Here are 10 crystals that contain ruthenium, each with its minimum optical phonon frequency and maximum zone-centre phonon frequency without LO shift. None of these numbers is measured. They come from MACE-MPA-0 calculations that I ran in MACE 0.3.16.

```
crystal     structure  min. optical phonon at Γ (cm⁻¹)  max. phonon at Γ, no LO shift (cm⁻¹)
BaCaRu2O6        Imm2                            -81.9                                 569.6
ZrRu2MoN2        P4mm                            -81.8                                 525.7
MgRuO3           Pnma                            -78.1                                 568.9
SrTiRuPbO6       P4mm                            -63.5                                 647.5
KLaRu2O6         Imm2                            -58.1                                 578.8
EuRu4P12         Im-3                             57.9                                 408.1
CoRuSn4        P4/mmm                             63.5                                 169.2
PtRu3Si3Ge         Pm                             85.2                                 372.1
NiCu2Ru          Pmm2                            101.9                                 221.4
NbCoIrRu         Pmmm                            108.2                                 199.5
```

NbCoIrRu has the highest minimum optical phonon frequency here (108.2 cm⁻¹), while BaCaRu2O6 sits at the other end with -81.9 cm⁻¹. As a rule of thumb, the minimum optical phonon frequency and the maximum zone-centre phonon frequency without LO shift pull in opposite directions here: where the minimum optical phonon frequency is higher, the maximum zone-centre phonon frequency without LO shift tends to be lower.

KLaRu2O6 and ZrRu2MoN2 break the pattern. With -58.1 cm⁻¹, KLaRu2O6 has the higher minimum optical phonon frequency (against -81.8 cm⁻¹ for ZrRu2MoN2), while its maximum zone-centre phonon frequency without LO shift of 578.8 cm⁻¹ is higher than the 525.7 cm⁻¹ of ZrRu2MoN2. Averaging the minimum optical phonon frequency gives -70.4 cm⁻¹ for the 4 crystals that contain oxygen and 55.8 cm⁻¹ for all the others.

A word on reading the table: negative entries are really imaginary frequencies, and any such entry means the crystal is not stable in this arrangement.